### Calculated minimum optical phonon frequency and longitudinal speed of sound of crystals that contain titanium

The table below holds the minimum optical phonon frequency and longitudinal speed of sound for 9 crystals that contain titanium. All values are computed with PET-OMAD-S in UPET.

```
crystal     structure  min. optical phonon at Γ (cm⁻¹)  longitudinal speed of sound (km/s)
SrTiGa2Pt2       Imm2                               65                                 3.9
TiAg2WO6           R3                               72                                 4.9
Ti2Pd3WGe3       Amm2                               93                                 5.1
Hf3Ti2Si3    P6_3/mcm                               67                                 5.1
TiMo7            P2/m                              113                                 6.0
ZrTi3Si3Ge         Pm                              140                                 6.9
Mg4TiN4         P-43m                              197                                 8.8
Ti2VCN2        I4/mmm                              220                                 9.5
Ti6CN5           C2/m                              227                                 9.8
```

As a rule, the longitudinal speed of sound is higher where the minimum optical phonon frequency is higher, though not in every case. Compare TiAg2WO6 with Hf3Ti2Si3. With 72 cm⁻¹ against 67 cm⁻¹, TiAg2WO6 has a higher minimum optical phonon frequency, yet its longitudinal speed of sound of 4.9 km/s is lower than the 5.1 km/s of Hf3Ti2Si3. The longitudinal speed of sound is highest for Ti6CN5, at 9.8 km/s, and lowest for SrTiGa2Pt2, at 3.9 km/s.